What follows is a set of 16 point defects in crystals that contain tellurium, with the outward shift of the neighbours and defect formation energy of each worked out by calculation with PET-OMAD-S in UPET.

| crystal | crystal structure | defect | mean outward shift of neighbours (Å) | defect formation energy (eV) |
|---|---|---|---|---|
| Ir3Te4Se4 | P-1 | Te-on-Ir antisite (site 1 of 3), cell of 33 atoms | 0.335 | 1.744 |
| TiSn3Te4S4 | R3m | S vacancy (next to 3 Sn), cell of 23 atoms | 0.218 | 1.256 |
| PtTe2 | CdI2 type | Te vacancy, cell of 26 atoms | 0.147 | 2.028 |
| ScBiTeSeS | – | Te-on-S antisite (next to 2 Bi and 4 Sc), sheet, cell of 20 atoms | 0.143 | 1.131 |
| HfSnTe2S2 | Imma | Sn-on-Hf antisite, cell of 24 atoms | 0.084 | 2.675 |
| MoTeSe | – | Te-on-Se antisite (site 1 of 2), sheet, cell of 36 atoms | 0.032 | 0.453 |
| Pt2TeSe3 | – | Te-on-Se antisite (site 1 of 3), sheet, cell of 24 atoms | 0.021 | 0.116 |
| TaNbTe8 | P422 | Ta-on-Nb antisite, cell of 40 atoms | −0.004 | 0.395 |
| GaInTeSe | – | Se-on-Te antisite, sheet, cell of 36 atoms | −0.028 | −0.623 |
| Zn4Cd4Te7S | Cm | Zn vacancy (site 2 of 4), cell of 31 atoms | −0.034 | 1.906 |
| GaSnTe2 | P4/mmm | Sn vacancy, cell of 31 atoms | −0.046 | 0.834 |
| CdPbTe2 | R-3m | Te-on-Pb antisite, cell of 28 atoms | −0.063 | 1.135 |
| Hf6Ta2TeSe14S | – | Hf vacancy (site 3 of 4), sheet, cell of 23 atoms | −0.094 | 5.016 |
| ZnTe | P6_3mc | Zn vacancy (site 1 of 3), cell of 35 atoms | −0.183 | 1.300 |
| Cd2TeS | P3m1 | S vacancy, −0.75% biaxial strain in the (0001) plane, cell of 35 atoms | −0.287 | 2.542 |
| CdHg2Te3 | P3m1 | Te vacancy (next to 1 Cd and 3 Hg), cell of 23 atoms | −0.661 | 1.436 |

Plotting the defect formation energy against the outward shift of the neighbours for these crystals would give a scatter with no clear trend. The 4 crystals that contain cadmium have a mean outward shift of the neighbours of −0.261 Å, against 0.052 Å for the rest. The outward shift of the neighbours spans the range from −0.661 Å for the Te vacancy in CdHg2Te3 to 0.335 Å for the Te-on-Ir antisite in Ir3Te4Se4.